Below are elastic constant C13, Young's modulus, density and elastic constant C33 of 16 crystals of three elements, all computed with PET-OMat-S using UPET.

```
crystal	structure	C13 (GPa)	Young's modulus (GPa)	density (g/cm³)	C33 (GPa)
Ca2PBr	R-3m	16.63	51	2.88	54
GaIn5Sb6	P3m1	21.54	49	5.36	79
NaCuCl2	P4/mmm	27.82	38	3.38	61
PdPtF6	R-3	32.96	46	6.19	70
Zn5SeS4	R3m	36.64	84	4.25	129
SiGe3C	R3m	41.66	129	4.68	198
Al6NiRu	P-6m2	49.18	122	4.43	247
ScCuSe2	I-42d	54.58	27	4.49	72
GdYN2	P4/mmm	75.82	264	7.53	298
WSi4C5	R3m	78.99	327	5.39	495
Mg4GaNi5	P4/m	90.91	77	5.59	113
Si4PbC5	I-4	111.28	340	5.36	314
CoPdSi4	P4/mmm	111.43	116	5.36	171
HfTi6C7	R-3m	135.85	394	6.18	438
CoNiPt2	I-4m2	149.04	206	15.72	276
Nb6C5N	P-31m	179.22	350	7.73	522
```

The density spans from 2.88 g/cm³ for Ca2PBr to 15.72 g/cm³ for CoNiPt2. Broadly, a crystal with a higher density also has a higher elastic constant C13. An exception: PdPtF6 has the higher density (6.19 g/cm³ against 5.36 g/cm³ for Si4PbC5) but a lower elastic constant C13 (32.96 GPa against 111.28 GPa). Mean density: 8.58 g/cm³ for the 3 crystals that contain nickel, 5.29 g/cm³ for the others. Similar density, different elastic constant C13: PdPtF6 has 6.19 g/cm³ and 32.96 GPa, HfTi6C7 has 6.18 g/cm³ and 135.85 GPa.